# Electron affinity, ionisation energy, minimum direct gap and surface energy of films that contain selenium, a worked exercise

The electron affinity, ionisation energy, minimum direct gap and surface energy of 20 films that contain selenium appear in the table that follows. They come from calculations with PBEsol, carried out in GPAW.

| crystal | crystal structure | film | electron affinity (eV) | ionisation energy (eV) | minimum direct gap (eV) | surface energy (J/m²) |
|---|---|---|---|---|---|---|
| AlAgSeS(010) | Cc | 4.1 Å | 3.60 | 6.1 | 2.800 | 0.36 |
| MgZnSe2(110) | I-42d | 8.2 Å | 3.69 | 6.0 | 2.331 | 0.45 |
| LiInSe2(110) | I-42d | 8.4 Å | 4.17 | 6.0 | 1.846 | 0.44 |
| Zn5SeS4(100) | Imm2 | 7.7 Å | 3.63 | 6.0 | 2.346 | 0.50 |
| ZnCd3Se2S2(010) | Cm | 6.2 Å | 3.99 | 6.0 | 1.979 | 0.38 |
| ZnCdSe2(010) | Cm | 4.1 Å | 3.58 | 6.0 | 2.382 | 0.28 |
| ZnCd2SeS2(100) | Imm2 | 6.1 Å | 4.04 | 5.8 | 1.791 | 0.45 |
| Zn2CdSeS2(100) | I-4m2 | 4.0 Å | 3.57 | 5.8 | 2.222 | 0.37 |
| Ga2SeS(100) | Pmn2_1 | 3.7 Å | 4.66 | 5.8 | 1.559 | 0.27 |
| ZrHfSe4(100) | I-4m2 | 10.5 Å | 5.31 | 5.8 | 0.741 | 0.31 |
| InAgSe2(110) | I-42d | 8.6 Å | 4.55 | 5.6 | 1.065 | 0.33 |
| Zn2CdTe2Se(11-20) | P3m1 | 4.3 Å | 3.28 | 5.5 | 2.266 | 0.22 |
| InCuSeS(010) | Cc | 4.0 Å | 4.02 | 5.4 | 1.398 | 0.38 |
| ZnCd2Te2Se(11-20) | P3m1 | 6.6 Å | 3.86 | 5.4 | 1.496 | 0.32 |
| AlGaSe3(010) | Cm | 7.6 Å | 4.37 | 5.3 | 0.966 | 0.30 |
| Cd2SeS(11-20) | R-3m | 3.9 Å | 4.35 | 5.3 | 0.942 | 0.45 |
| Ge3Sn2Te3Se2(010) | Cm | 6.3 Å | 4.30 | 4.5 | 0.206 | 0.39 |
| ScTlSe2(11-20) | R-3m | 5.9 Å | 3.89 | 4.4 | 0.829 | 0.68 |
| BaSe(001) | rock salt | 6.6 Å | 2.22 | 4.2 | 1.983 | 0.32 |
| SrSe(110) | rock salt | 15.4 Å | 2.36 | 4.1 | 1.755 | 0.80 |

Knowing the surface energy of a crystal in this table tells us little about its ionisation energy. At one end of the range of surface energies stands SrSe(110), with 0.80 J/m². At the other end is Zn2CdTe2Se(11-20), with 0.22 J/m².